### A table of minimum direct gap and volume per atom for crystals that contain rubidium

This table collects calculated values for 12 crystals that contain rubidium. The properties shown are minimum direct gap and volume per atom, and every value comes from r2SCAN calculations in GPAW.

```
crystal            structure  minimum direct gap (eV)  volume per atom (Å³)
RbF              zinc blende                     5.69                 29.57
RbN3                  P4/mmm                     4.27                 19.39
RbLiS               P6_3/mmc                     2.94                 25.19
RbAgO                 I4/mmm                     1.87                 24.40
RbSnF3      cubic perovskite                     1.81                 20.59
Rb2PdCl6               Fm-3m                     1.47                 27.25
RbSe3Cl                  R3m                     1.28                 33.95
Rb3Sb                  Fm-3m                     1.21                 43.12
CsRbPdBr5F              Imm2                     1.05                 32.10
RbSb2                   C2/m                     0.94                 41.16
RbGeIBr2              P4/mmm                     0.35                 35.56
Rb2PtSi2               P-3m1                     0.27                 40.81
```

The crystal with the largest volume per atom is Rb3Sb (43.12 Å³), and the one with the smallest volume per atom is RbN3 (19.39 Å³). In this table, a larger minimum direct gap mostly comes with a smaller volume per atom. We should read this as a tendency, since not every pair of crystals follows it. We can see an exception when we compare RbF with RbSnF3. RbF has the larger minimum direct gap (5.69 eV against 1.81 eV), and yet its volume per atom of 29.57 Å³ is larger than the 20.59 Å³ of RbSnF3.